Calculations with PBE in Quantum ESPRESSO 7.5 provided the density of states near the Fermi level, formation energy, mean nearest-neighbour distance and density of 14 crystals of space group I4/mmm that contain carbon, which are summarized in the table below.

\begin{tabular}{lrrrr}
\hline
crystal & DOS within 0.2 eV of the Fermi level (states/eV per atom) & formation energy (eV/atom) & mean nearest-neighbour distance (Å) & density (g/cm³) \\
\hline
YNi2B2C & 0.50 & -0.537 & 1.8608 & 6.1 \\
YPd2B2C & 0.46 & -0.510 & 1.9313 & 7.2 \\
Li2YB2C & 0.33 & -0.204 & 1.9382 & 2.9 \\
Ti2VC3 & 0.36 & -0.765 & 2.1051 & 5.2 \\
Nb2VCN2 & 0.57 & -0.846 & 2.1065 & 7.3 \\
HfTi2C3 & 0.14 & -0.879 & 2.1543 & 7.8 \\
Nb4CN2 & 0.47 & -0.888 & 2.1549 & 8.0 \\
YGa2Ni2C & 0.46 & -0.230 & 2.1999 & 6.5 \\
Ta3W2C5 & 0.34 & -0.302 & 2.2062 & 14.8 \\
Hf2Ta3C5 & 0.29 & -0.798 & 2.2375 & 13.6 \\
Hf3Nb2C5 & 0.28 & -0.841 & 2.2666 & 10.8 \\
Zr3Nb2C5 & 0.30 & -0.789 & 2.2714 & 7.0 \\
ZrHf2CN2 & 0.25 & -1.521 & 2.2811 & 11.1 \\
Hf3BC2 & 0.27 & -0.789 & 2.3061 & 12.1 \\
\hline
\end{tabular}

Among these crystals, Hf3BC2 has the largest mean nearest-neighbour distance (2.3061 Å), while YNi2B2C has the smallest (1.8608 Å). There is a general tendency for the density to be higher in crystals whose mean nearest-neighbour distance is larger. Not every pair follows the rule. For Zr3Nb2C5 the mean nearest-neighbour distance is 2.2714 Å and for Nb4CN2 it is 2.1549 Å, yet the density of Zr3Nb2C5 (7.0 g/cm³) is lower than that of Nb4CN2 (8.0 g/cm³). The same kind of deviation is seen between YGa2Ni2C and Nb2VCN2. The mean nearest-neighbour distance of YGa2Ni2C is larger than that of Nb2VCN2 (2.1999 Å and 2.1065 Å), and yet the density of YGa2Ni2C is lower, at 6.5 g/cm³ against 7.3 g/cm³. A similar mean nearest-neighbour distance does not imply a similar density here. For YGa2Ni2C the mean nearest-neighbour distance is 2.1999 Å and the density 6.5 g/cm³, for Ta3W2C5 the mean nearest-neighbour distance is 2.2062 Å and the density 14.8 g/cm³. As PBE usually yields slightly larger volumes than measured, the resulting densities are slightly lower than measured ones.